For 10 crystals that contain strontium the table gives elastic constant C11, elastic constant C33 and basal-plane Drude plasma energy, each value calculated at the PBEsol level with VASP.

```
crystal             C11 (GPa)  C33 (GPa)  basal-plane Drude plasma energy (eV)
SrRu2As2 (I4/mmm)         211         64                                 3.212
SrFe2As2 (I4/mmm)         193         77                                 2.914
SrPd5 (P6/mmm)            185        249                                 4.335
Sr2NiCuP2 (P-6m2)         166        120                                 4.206
SrRhAs (P6_3/mmc)         166         89                                 5.846
Sr2NiCuAs2 (P-6m2)        149         98                                 4.014
SrAg2Ge2 (I4/mmm)         128        125                                 4.921
SrCu5 (P6/mmm)            125        174                                 4.970
SrGe4 (I4/mmm)            116         56                                 7.590
SrGeSn (P-6m2)             54         54                                 5.539
```

Of all the crystals here, the basal-plane Drude plasma energy is highest for SrGe4 (7.590 eV) and lowest for SrFe2As2 (2.914 eV). If you sort by basal-plane Drude plasma energy, the elastic constants C11 tend to drop as you go, so a higher basal-plane Drude plasma energy mostly goes with a lower elastic constant C11. Compare SrRhAs with SrAg2Ge2. The basal-plane Drude plasma energy is higher for SrRhAs (5.846 eV against 4.921 eV), but the elastic constant C11 of SrRhAs is higher (166 GPa against 128 GPa). Likewise, if you compare SrPd5 with Sr2NiCuAs2, you find that the basal-plane Drude plasma energy of SrPd5 is higher, at 4.335 eV versus 4.014 eV, but the elastic constant C11 of SrPd5 (185 GPa) is higher than that of Sr2NiCuAs2 (149 GPa). The mean basal-plane Drude plasma energy is 6.017 eV for the 3 crystals that contain germanium and 4.214 eV for all the rest.